**Calculated Debye temperature and elastic constant C33 of crystals of space group P3m1 that contain silver**

The table lists Debye temperature and elastic constant C33 for 20 crystals of space group P3m1 that contain silver, calculated with PET-OMat-S in UPET. The mean atomic mass is not a calculated result. It follows from the formula.

```
crystal      mean atomic mass (u)  elastic Debye temperature (K)  C33 (GPa)
CoAgAu4Sn6                 138.91                         165.88     122.72
Ni2AgIr3                   133.65                         323.33     339.48
CdAg2Au                    131.28                         172.04     137.61
Ag2RhIr                    127.72                         280.52     237.55
CuAgIr                     121.21                         296.81     262.71
AgPd2Sn2                   111.63                         207.35     143.40
In5Ni2Ag2Bi                111.62                         157.77      77.89
AgRhRu2                    103.23                         382.64     320.26
CuAg2Sn                     99.50                         132.83     122.49
InCuAgPd                    98.16                         206.97     163.48
InCoAgPd                    97.01                         226.48     182.87
CuAg2Ru                     95.09                         287.82     201.33
Cu2AgRh                     84.47                         308.17     230.42
AlCu7Ag8                    83.42                         251.59     172.22
Ni2AgRh                     82.04                         338.46     266.63
AlCo5Ag6                    80.74                         267.68     178.62
AlCuAg2                     76.57                         232.22     166.75
AlCoAg2                     75.41                         280.39     175.14
Al3CuAg                     50.47                         267.26     143.91
Al3NiAg                     49.50                         459.14     219.79
```

Debye temperature ranges from 132.83 K for CuAg2Sn to 459.14 K for Al3NiAg. As Debye temperature rises, elastic constant C33 mostly rises too. Compare Al3CuAg with InCoAgPd. With 267.26 K, Al3CuAg has the higher Debye temperature (against 226.48 K), yet its elastic constant C33 of 143.91 GPa is lower than the 182.87 GPa of InCoAgPd. Averaged over the 3 crystals that contain tin, the Debye temperature is 168.69 K. Over the remaining crystals it is 278.78 K.